## Distance to the site's neighbours, change in volume per atom and gap between filled and empty levels for point defects in crystals that contain tantalum

This page collects calculated distance to the site's neighbours, change in volume per atom and gap between filled and empty levels for 6 point defects in crystals that contain tantalum. The calculations used PBEsol as implemented in VASP.

```
crystal,crystal structure,defect,mean distance to neighbours (Å),change in volume (%),gap between filled and empty levels (eV)
K2TaNbO6,P4/mmm,16.7% Cl,2.2821,13.443,0.0
TaNbO5,Pmm2,2.5% N,1.9914,0.260,0.4
Ta3Nb2VAs3P3,C2,16.7% Ge,2.5850,0.106,0.0
LuTaO4,C2/c,"W-doped, cell of 24 atoms",1.8995,-0.048,0.1
TaNbSb2,Imm2,20% W,2.7541,-0.775,0.0
LiTa2AgO6,R3,"Cu-doped, cell of 40 atoms",2.0465,-1.666,1.2
```

The distance to the site's neighbours and the gap between filled and empty levels tend to move in opposite directions: where the distance to the site's neighbours is larger, the gap between filled and empty levels is usually smaller. An exception appears with Cu-doped LiTa2AgO6, whose distance to the site's neighbours of 2.0465 Å exceeds that of W-doped LuTaO4 (1.8995 Å). Its gap between filled and empty levels, 1.2 eV, is nevertheless larger than that of W-doped LuTaO4, 0.1 eV.